For 7 point defects in crystals that contain bromine, we report the distance to the site's neighbours and change in volume per atom as obtained from calculations with MACE-MPA-0, run in MACE.

```
crystal     crystal structure                                                                defect  mean distance to neighbours (Å)  change in volume (%)
Y2CBrN3                  Cmmm                                                               8.33% O                            1.241                 0.426
SrLi4S2Br2             P4/mmm                                            Ag-doped, cell of 36 atoms                            2.399                 0.419
Ag3BrCl2                 Immm                                            Mg-doped, cell of 30 atoms                            2.618                 0.870
Na4BrCl3                 Immm                    6.25% Mg, −0.75% biaxial strain in the (100) plane                            2.621                -1.137
NaLiBrCl                  R3m  Te-doped, −1.5% biaxial strain in the (0001) plane, cell of 28 atoms                            2.975                 2.782
NaTiBrN                   R3m                                                               14.3% S                            3.060                -1.266
Ac2BrClO2                P4mm                                            Se-doped, cell of 24 atoms                            3.721                 1.859
```

In this table, the change in volume per atom and the distance to the site's neighbours show no clear relation to each other. With changes in volume per atom of 0.426 % and 0.419 %, Y2CBrN3 with 8.33% O and Ag-doped SrLi4S2Br2 are almost alike in this respect, yet their distances to the site's neighbours differ clearly, at 1.241 Å and 2.399 Å. Splitting the table into the 4 crystals that contain chlorine and all others gives mean changes in volume per atom of 1.093 % and -0.140 %, respectively.